Table of volume per atom and density: crystals of two elements

Using SevenNet at the SevenNet-0 level, I obtained the volume per atom and density of 9 crystals of two elements, as listed below. Unlike the other columns, the mean atomic mass comes from the formula and not from any calculation.

| crystal | structure | volume per atom (Å³) | density (g/cm³) | mean atomic mass (u) |
|---|---|---|---|---|
| RhRu9 | P-6m2 | 14.0 | 12.019 | 101.3 |
| MnSb | NiAs type | 20.3 | 7.236 | 88.3 |
| AlSn | R-3m | 22.4 | 5.400 | 72.8 |
| NiAs2 | Pa-3 | 16.2 | 7.132 | 69.5 |
| InC | wurtzite | 17.5 | 6.025 | 63.4 |
| Sc8Te | P-62m | 24.4 | 3.683 | 54.1 |
| CaSi2 | fluorite | 24.2 | 2.206 | 32.1 |
| SiO2 | Fd-3m | 17.3 | 1.924 | 20.0 |
| SiC2 | P-3m1 | 9.0 | 3.195 | 17.4 |

I find the highest density for RhRu9 (12.019 g/cm³) and the lowest for SiO2 (1.924 g/cm³). In most cases, the crystal with the higher density also has the higher mean atomic mass. One counterexample is NiAs2 compared with AlSn. Its density is higher (7.132 g/cm³ versus 5.400 g/cm³), while its mean atomic mass is lower (69.5 u versus 72.8 u). Density is mean atomic mass over volume per atom. The mean mass is higher for AlSn, but its volume per atom of 22.4 Å³ exceeds the 16.2 Å³ of NiAs2 by enough to make AlSn less dense. Averaged over the 3 crystals that contain silicon, the density is 2.442 g/cm³. The remaining crystals average 6.916 g/cm³.